## Crystals of space group P3m1 that contain sulfur: density, elastic constant C13 and volume per atom

Below are 9 crystals of space group P3m1 that contain sulfur. Their density, elastic constant C13 and volume per atom were calculated with r2SCAN+rVV10. The program was the unnamed code. Unlike the other values, the mean atomic mass is fixed by the formula.

| crystal | density (g/cm³) | C13 (GPa) | mean atomic mass (u) | volume per atom (Å³) |
|---|---|---|---|---|
| PtSO | 9.51 | 43 | 81 | 14.2 |
| Pb3TeSeS | 8.04 | 41 | 143 | 29.6 |
| GeSn2Se2S | 5.55 | 27 | 83 | 24.9 |
| InGe2SbS5 | 4.52 | 25 | 60 | 22.1 |
| InGe2BiS5 | 5.14 | 25 | 70 | 22.6 |
| In4Se3S | 5.26 | 12 | 91 | 28.8 |
| GaIn3Se3S | 5.17 | 12 | 85 | 27.4 |
| Al4TeSe2S | 3.44 | 9 | 53 | 25.7 |
| ZrSeS | 4.62 | 9 | 67 | 24.2 |

Group the crystals by whether they contain selenium. There are 6 that do, with a mean elastic constant C13 of 18 GPa. The others have a mean elastic constant C13 of 31 GPa. Crystals with a higher elastic constant C13 mostly have a higher density as well. Compare InGe2SbS5 with In4Se3S. InGe2SbS5 has an elastic constant C13 of 25 GPa, In4Se3S one of 12 GPa. Still, InGe2SbS5 has a lower density, with 4.52 g/cm³ against 5.26 g/cm³. Calculations of this kind do not show whether all of these crystals can be made. Some of them exist only on paper.